This table covers 13 crystals of space group P3m1 that contain sulfur. For each one it gives the lattice parameter a, minimum direct gap and density. We calculated these with LDA, using CP2K.

```
crystal      a (Å)  minimum direct gap (eV)  density (g/cm³)
ScGaS3      3.6401                    1.149             3.48
Mo2TeS3     3.2216                    1.023             6.17
ZnCdHgS3    3.9793                    0.356             5.83
MgZnHgS3    3.9560                    0.730             4.89
Zn2CdS3     3.8495                    1.321             4.59
Sn4Se3S5    3.6955                    0.609             5.30
Zn5HgS6     3.7907                    0.905             5.08
ZnCd2S3     3.9687                    1.020             4.77
Zn3CdS4     3.8203                    1.430             4.53
Mg2Zn2SeS3  3.9048                    1.648             3.46
MgZn2S3     3.8242                    2.164             3.50
ZnCd7S8     4.0518                    0.962             4.86
GaInS2      3.6718                    0.824             4.56
```

There is a trend in the table. Crystals with a larger minimum direct gap tend to have a lower density. Compare Mo2TeS3 with MgZnHgS3. The minimum direct gap is larger for Mo2TeS3 (1.023 eV) than for MgZnHgS3 (0.730 eV). But the density of Mo2TeS3 (6.17 g/cm³) is higher than that of MgZnHgS3 (4.89 g/cm³). Taking only the 3 crystals that contain magnesium, the mean density is 3.95 g/cm³. Taking all the others, it is 4.92 g/cm³. The density is highest for Mo2TeS3, at 6.17 g/cm³. It is lowest for Mg2Zn2SeS3, at 3.46 g/cm³. For minimum direct gap, Mo2TeS3 and ZnCd2S3 are almost equal (1.023 eV and 1.020 eV). For density, they are clearly apart (6.17 g/cm³ and 4.77 g/cm³).